The table lists transverse speed of sound, Poisson's ratio and formation energy for 10 crystals of three elements, calculated with MACE-MPA-0 in MACE.

```
crystal	structure	transverse speed of sound (km/s)	Poisson's ratio	formation energy (eV/atom)
Si6GeSn	R3m	3.39	0.2862	0.072
Ta5CoMo4	P4/mmm	2.39	0.3579	-0.182
Al2GaN3	P3m1	5.11	0.2517	-1.150
SrCa3Mg8	P3m1	3.02	0.2479	-0.110
ZrGeO4	Pc	3.54	0.3120	-2.622
Y2InTl5	I4/mmm	1.51	0.2998	-0.283
TiMo3N4	P2/m	4.56	0.3022	-0.657
VNiPt	P4/nmm	1.37	0.4337	0.158
Ru4Si3Ge	R3	3.53	0.2401	-0.559
Al2CuAg	P3m1	2.15	0.3600	-0.019
```

Transverse speed of sound and formation energy tend to move in opposite directions in this table. Si6GeSn and Y2InTl5 deviate from this tendency. Si6GeSn has the higher transverse speed of sound of the two (3.39 km/s against 1.51 km/s), yet its formation energy is higher than that of Y2InTl5 (0.072 eV/atom against -0.283 eV/atom).